The following table summarises the ionisation energy, electron affinity and mean nearest-neighbour distance of 10 films with (100) faces, each calculated with PBEsol as implemented in the unnamed code.

```json
[
  {"crystal": "Ba2SrS3(100)", "crystal structure": "Immm", "film": "11.0 Å", "ionisation energy (eV)": 3.79, "electron affinity (eV)": 2.1, "mean nearest-neighbour distance (Å)": 2.9768},
  {"crystal": "In5As4P(100)", "crystal structure": "I-4", "film": "19.1 Å", "ionisation energy (eV)": 4.43, "electron affinity (eV)": 3.9, "mean nearest-neighbour distance (Å)": 2.5982},
  {"crystal": "Ag3PSe4(100)", "crystal structure": "Pmn2_1", "film": "3.9 Å", "ionisation energy (eV)": 5.36, "electron affinity (eV)": 4.2, "mean nearest-neighbour distance (Å)": 2.3431},
  {"crystal": "MgGeN2(100)", "crystal structure": "Pna2_1", "film": "13.8 Å", "ionisation energy (eV)": 4.90, "electron affinity (eV)": 3.5, "mean nearest-neighbour distance (Å)": 1.8766},
  {"crystal": "Sr2MgSb2(100)", "crystal structure": "Cmc2_1", "film": "7.1 Å", "ionisation energy (eV)": 3.77, "electron affinity (eV)": 3.5, "mean nearest-neighbour distance (Å)": 2.9755},
  {"crystal": "MgCdHg3S5(100)", "crystal structure": "Imm2", "film": "6.2 Å", "ionisation energy (eV)": 5.44, "electron affinity (eV)": 4.5, "mean nearest-neighbour distance (Å)": 2.4623},
  {"crystal": "HfSi4C5(100)", "crystal structure": "I-4", "film": "10.6 Å", "ionisation energy (eV)": 5.09, "electron affinity (eV)": 5.0, "mean nearest-neighbour distance (Å)": 1.8721},
  {"crystal": "Mg4ZnO5(100)", "crystal structure": "C2/m", "film": "8.6 Å", "ionisation energy (eV)": 4.34, "electron affinity (eV)": 4.2, "mean nearest-neighbour distance (Å)": 1.9633},
  {"crystal": "Cd2SiSnP4(100)", "crystal structure": "I-4", "film": "5.8 Å", "ionisation energy (eV)": 4.88, "electron affinity (eV)": 3.9, "mean nearest-neighbour distance (Å)": 2.3533},
  {"crystal": "SiO2(100)", "crystal structure": "P4_32_12", "film": "12.6 Å", "ionisation energy (eV)": 6.87, "electron affinity (eV)": 4.4, "mean nearest-neighbour distance (Å)": 1.5891}
]
```

Among the crystals in the table, Ba2SrS3(100) has the largest mean nearest-neighbour distance (2.9768 Å) and SiO2(100) has the smallest mean nearest-neighbour distance (1.5891 Å). Looking down the table, one sees that the mean nearest-neighbour distance mostly runs opposite to the ionisation energy: crystals with a higher ionisation energy usually have a smaller mean nearest-neighbour distance. The trend does not hold for MgCdHg3S5(100) and MgGeN2(100). Although MgCdHg3S5(100) has the higher ionisation energy of the two (5.44 eV against 4.90 eV), its mean nearest-neighbour distance is larger than that of MgGeN2(100) (2.4623 Å against 1.8766 Å).